### Elastic constant C11, elastic constant C12 and shear modulus calculated for crystals that contain nitrogen

The elastic constant C11, elastic constant C12 and shear modulus of 15 crystals that contain nitrogen, calculated at the PET-MAD-S 1.6+D3(BJ) level with UPET 0.3.1, are listed in the table.

```
crystal     structure  C11 (GPa)  C12 (GPa)  shear modulus (GPa)
Sc2Al2GaN5       R-3m      490.4      131.9                171.9
CsLaNF            R3m      109.8       40.4                 25.8
YScAlN3          P3m1      366.7      124.5                129.2
Ga3In2N5        I-4m2      310.2       59.7                 82.5
MgGeN2           P3m1      266.0       91.3                 84.5
YAlN2            R-3m      353.1      127.2                113.6
YScInN3          I4mm      349.1       75.9                116.6
GaN          wurtzite      352.9      130.3                109.9
Sn3N4           Fd-3m      281.7      146.3                103.8
Si3Ge3N8         R-3m      602.0      129.6                212.8
ZnGeN2            R3m      311.9      111.7                 89.6
B2PN            P-4m2      480.7       68.7                206.1
Y2Sc3Al2N7        R3m      377.2      123.3                143.1
Al2BP2N          P3m1      210.9       37.9                 73.6
AlGa3TlN5         R3m      316.9      107.2                 89.2
```

The shear moduli range from 25.8 GPa for CsLaNF to 212.8 GPa for Si3Ge3N8. In most cases, the shear modulus is higher where the elastic constant C11 is higher. This tendency is not followed by AlGa3TlN5 and Sn3N4. Although the elastic constant C11 of AlGa3TlN5 is higher (316.9 GPa against 281.7 GPa), its shear modulus of 89.2 GPa is lower than the 103.8 GPa of Sn3N4.